Here you will find 9 point defects in crystals that contain gallium with their change in volume per atom and distance to the site's neighbours, each value calculated using PBE as implemented in Quantum ESPRESSO.

```
crystal      crystal structure                      defect  change in volume (%)  mean distance to neighbours (Å)
YScGaN3                   P3m1  Ge-doped, cell of 24 atoms                 9.653                             2.56
Al2Ga3As3P2               Imm2                    16.7% Fe                -0.794                             2.37
GaInO3                     R3c                      25% Pb                 2.236                             2.36
GaIn5N6                   P3m1                     16.7% O                 1.661                             2.23
GaInN2                     R3m   O-doped, cell of 28 atoms                 0.746                             2.15
Al5GaN6                   P3m1                     5.56% C                 1.072                             1.97
AlGa5N6                   P31m                     5.56% C                 0.745                             1.97
AlGaIn2O6                   R3  Si-doped, cell of 40 atoms                -0.516                             1.86
ZnAlGaO4                   R3m                       25% N                 3.335                             1.84
```

The largest change in volume per atom in the table belongs to Ge-doped YScGaN3, at 9.653 %. At the other end, Al2Ga3As3P2 with 16.7% Fe has the smallest change in volume per atom, at -0.794 %. Within this table, the change in volume per atom and the distance to the site's neighbours look unrelated.